All values in the following table come from PBE calculations in SIESTA and give the band gap and ionisation energy of 12 films with (11-20) faces. Before these calculations, all structures were relaxed with PBEsol.

```
crystal,crystal structure,film,band gap (eV),ionisation energy (eV)
SrAl2Si2(11-20),P-3m1,8.4 Å,0.43,3.361
La3YO6(11-20),P3m1,5.8 Å,3.03,3.509
LaYO3(11-20),P-3m1,7.6 Å,3.17,3.849
GeSn2C(11-20),R3m,5.9 Å,0.20,4.213
Pb2SeS(11-20),R-3m,4.2 Å,1.68,4.616
Cd2Pb3Te4Se(11-20),R-3m,8.8 Å,0.76,4.652
SiC(11-20),wurtzite,"12.3 Å, H-capped",2.68,5.001
Zn5TeSe2S2(11-20),R3m,4.0 Å,3.24,5.661
Zn3Hg2SeS4(11-20),R3m,7.9 Å,1.94,5.964
MgHgO2(11-20),P3m1,10.1 Å,0.64,5.970
NaNbO3(11-20),R3c,11.0 Å,2.48,6.256
SrMoSnO6(11-20),P312,5.3 Å,1.57,6.961
```

In this table the ionisation energy and the band gap show no clear relation to each other.